Calculated volumes per atom of crystals that contain iron

MACE 0.3.16 calculations with MACE-MPA-0 gave the volumes per atom of the 9 crystals that contain iron tabulated below. The mean atomic mass is taken from the formula, not from any calculation.

| crystal | mean atomic mass (u) | volume per atom (Å³) |
|---|---|---|
| La2MnFeSn2 (P-4m2) | 104 | 25.658 |
| FeCoPt2 (P4/mmm) | 126 | 13.831 |
| Fe3Pd (R-3m) | 68 | 13.190 |
| HfFe2Si2 (Pbcm) | 69 | 12.769 |
| AlFeCoNi (P4mm) | 50 | 11.850 |
| Ta2Fe4O9 (P-3c1) | 49 | 11.838 |
| InFe3C (Pm-3m) | 59 | 11.723 |
| FeNi (WC type) | 57 | 11.406 |
| Fe2Ni5Cu (Pmmm) | 59 | 11.345 |

La2MnFeSn2 has the largest volume per atom in the table (25.658 Å³), Fe2Ni5Cu the smallest volume per atom (11.345 Å³). Crystals with a higher mean atomic mass mostly have a larger volume per atom. Fe2Ni5Cu is an exception: its mean atomic mass is higher than that of Ta2Fe4O9 (59 u against 49 u), yet its volume per atom is smaller (11.345 Å³ against 11.838 Å³).